**Maximum zone-centre phonon frequency without LO shift, minimum optical phonon frequency, lattice parameter a and formation energy for a set of crystals of space group P6_3**

The maximum zone-centre phonon frequency without LO shift, minimum optical phonon frequency, lattice parameter a and formation energy given here for 9 crystals of space group P6_3 are calculated values (MACE-MPA-0, MACE).

| crystal | max. phonon at Γ, no LO shift (cm⁻¹) | min. optical phonon at Γ (cm⁻¹) | a (Å) | formation energy (eV/atom) |
|---|---|---|---|---|
| RbLiSO4 | 1115 | 64 | 5.335 | -2.06 |
| RbInSiO4 | 1016 | -28 | 5.543 | -2.31 |
| RbGaSiO4 | 1044 | 60 | 5.367 | -2.50 |
| LiAgSO4 | 1123 | -105 | 5.079 | -1.49 |
| SnSiO4 | 1062 | -66 | 5.377 | -2.19 |
| NaLiSO4 | 1151 | -94 | 5.081 | -1.99 |
| InIO3 | 399 | -389 | 5.497 | -0.55 |
| SiGeO4 | 1142 | -56 | 5.153 | -2.36 |
| RbScSiO4 | 1010 | 56 | 5.579 | -3.05 |

With some exceptions, the crystals with a higher minimum optical phonon frequency are those with a lower formation energy. Although the minimum optical phonon frequency of RbLiSO4 (64 cm⁻¹) is higher than that of SiGeO4 (-56 cm⁻¹), the formation energy of RbLiSO4 (-2.06 eV/atom) is higher than that of SiGeO4 (-2.36 eV/atom). A mean minimum optical phonon frequency of 38 cm⁻¹ is found for the 4 crystals that contain rubidium, and one of -142 cm⁻¹ for the rest. Frequencies are reported such that imaginary values carry a negative sign. Any negative entry therefore implies that the corresponding structure is unstable as given.